For 7 crystals that contain platinum, the Fermi velocity, elastic constant C11, Debye temperature and volume per atom were calculated with PBEsol in CP2K and are given in the table.

```json
[
  {"crystal": "TiAlPt2", "structure": "P4/mmm", "mean Fermi velocity (×10⁵ m/s)": 3.758, "C11 (GPa)": 306.6, "elastic Debye temperature (K)": 344.3, "volume per atom (Å³)": 14.60},
  {"crystal": "Zn2Pt", "structure": "antifluorite", "mean Fermi velocity (×10⁵ m/s)": 10.277, "C11 (GPa)": 135.9, "elastic Debye temperature (K)": 172.0, "volume per atom (Å³)": 16.99},
  {"crystal": "PtMoSi", "structure": "half-Heusler", "mean Fermi velocity (×10⁵ m/s)": 2.525, "C11 (GPa)": 215.0, "elastic Debye temperature (K)": 128.4, "volume per atom (Å³)": 17.03},
  {"crystal": "Al2Pt", "structure": "antifluorite", "mean Fermi velocity (×10⁵ m/s)": 9.854, "C11 (GPa)": 187.5, "elastic Debye temperature (K)": 303.7, "volume per atom (Å³)": 17.24},
  {"crystal": "Ga2Pt", "structure": "antifluorite", "mean Fermi velocity (×10⁵ m/s)": 10.379, "C11 (GPa)": 150.6, "elastic Debye temperature (K)": 205.7, "volume per atom (Å³)": 17.40},
  {"crystal": "PtGeTeSe", "structure": "P4/mmm", "mean Fermi velocity (×10⁵ m/s)": 9.962, "C11 (GPa)": 159.2, "elastic Debye temperature (K)": 260.7, "volume per atom (Å³)": 21.37},
  {"crystal": "In2Pt", "structure": "antifluorite", "mean Fermi velocity (×10⁵ m/s)": 11.314, "C11 (GPa)": 146.0, "elastic Debye temperature (K)": 201.8, "volume per atom (Å³)": 21.82}
]
```

Of all entries, TiAlPt2 has the highest elastic constant C11, at 306.6 GPa, and Zn2Pt the lowest, at 135.9 GPa. The tendency is clear but not strict: a higher elastic constant C11 usually means a lower Fermi velocity. An exception: TiAlPt2, with elastic constant C11 306.6 GPa, has a Fermi velocity of 3.758 ×10⁵ m/s, while PtMoSi, with elastic constant C11 215.0 GPa, has 2.525 ×10⁵ m/s. So TiAlPt2 has the higher elastic constant C11, but its Fermi velocity is higher. In the series Al2Pt 187.5 GPa, Ga2Pt 150.6 GPa, In2Pt 146.0 GPa, the elastic constant C11 decreases at every step down the group.